### Table of mean nearest-neighbour distance, maximum zone-centre phonon frequency without LO shift and minimum optical phonon frequency for crystals that contain tellurium

For 13 crystals that contain tellurium, the mean nearest-neighbour distance, maximum zone-centre phonon frequency without LO shift and minimum optical phonon frequency were calculated with PET-OMat-S in UPET 0.3.1 and are given below.

```
crystal,structure,mean nearest-neighbour distance (Å),"max. phonon at Γ, no LO shift (cm⁻¹)",min. optical phonon at Γ (cm⁻¹)
GeBi2Te4,I-4m2,3.0533,105.2,-98.3
InGeBiTe4,I-4m2,2.9657,148.9,-102.7
Ge2BiSb3Te8,Cm,2.9195,155.1,13.8
Zn2CdHgTe4,I-4,2.7308,166.9,33.9
Ge6Te2Se3S,C2/m,2.7603,182.4,-123.5
MnCdTe2,Pmn2_1,2.7701,182.8,30.1
ZrWTe8,P422,2.8768,200.5,63.5
Sc2GeTe4,I-4m2,2.9116,216.7,-50.2
CrNiTe2,R3m,2.5328,230.7,26.3
Mg2HgTe3,Imm2,2.8302,242.1,28.9
Al3CuAs2Te2,P-4m2,2.5254,364.1,52.0
Cu2B2Te3S,C2,2.1691,568.0,56.0
Al2TeC,R3m,2.1558,672.0,106.0
```

Al2TeC marks the upper end of the minimum optical phonon frequency range with 106.0 cm⁻¹, and Ge6Te2Se3S the lower end with -123.5 cm⁻¹. Crystals with a higher maximum zone-centre phonon frequency without LO shift tend to have a higher minimum optical phonon frequency as well. Compare Sc2GeTe4 and Zn2CdHgTe4: maximum zone-centre phonon frequency without LO shift 216.7 cm⁻¹ and 166.9 cm⁻¹, minimum optical phonon frequency -50.2 cm⁻¹ and 33.9 cm⁻¹. Despite the higher maximum zone-centre phonon frequency without LO shift, Sc2GeTe4 has the lower minimum optical phonon frequency. Likewise, Mg2HgTe3 has a higher maximum zone-centre phonon frequency without LO shift than ZrWTe8 (242.1 cm⁻¹ vs. 200.5 cm⁻¹) but the lower minimum optical phonon frequency of the two (28.9 cm⁻¹ vs. 63.5 cm⁻¹). With almost equal maximum zone-centre phonon frequencies without LO shift, 182.4 cm⁻¹ and 182.8 cm⁻¹, Ge6Te2Se3S and MnCdTe2 still differ clearly in minimum optical phonon frequency: -123.5 cm⁻¹ against 30.1 cm⁻¹. Negative entries in the phonon table denote imaginary frequencies. They indicate that the structure is not stable in this form.